The table below lists the ionisation energy, surface energy and minimum direct gap of 7 films that contain strontium. I calculated all values with PBEsol in VASP 6.6.1.

\begin{tabular}{lrrrrr}
\hline
crystal & crystal structure & film & ionisation energy (eV) & surface energy (J/m²) & minimum direct gap (eV) \\
\hline
Sr3AlN3(0001) & P6\_3/m & 5.3 Å & 3.273 & 0.565 & 0.7 \\
SrCaOsH6(110) & F-43m & 7.8 Å & 4.045 & 0.791 & 1.8 \\
SrCaO4(100) & I422 & 4.9 Å & 4.055 & 1.009 & 2.4 \\
SrCd2SbP(11-20) & P3m1 & 6.8 Å & 4.101 & 0.604 & 0.4 \\
SrZn2P2(11-20) & P-3m1 & 4.0 Å & 4.143 & 0.725 & 1.5 \\
BaSrZr2O6(100) & I-42m & 5.8 Å & 5.086 & 1.023 & 3.8 \\
SrSnS3(010) & Pnma & 5.8 Å & 6.131 & 0.544 & 1.6 \\
\hline
\end{tabular}

The minimum direct gap ranges from 0.4 eV for SrCd2SbP(11-20) up to 3.8 eV for BaSrZr2O6(100). Crystals with a higher surface energy mostly have a larger minimum direct gap as well. Among the exceptions I count SrCd2SbP(11-20) and SrSnS3(010). Here the crystal with the higher surface energy, SrCd2SbP(11-20) (0.604 J/m² against 0.544 J/m²), has the smaller minimum direct gap (0.4 eV against 1.6 eV). Compare SrCaO4(100) and BaSrZr2O6(100): almost equal in surface energy, at 1.009 J/m² and 1.023 J/m², yet far apart in minimum direct gap, at 2.4 eV and 3.8 eV.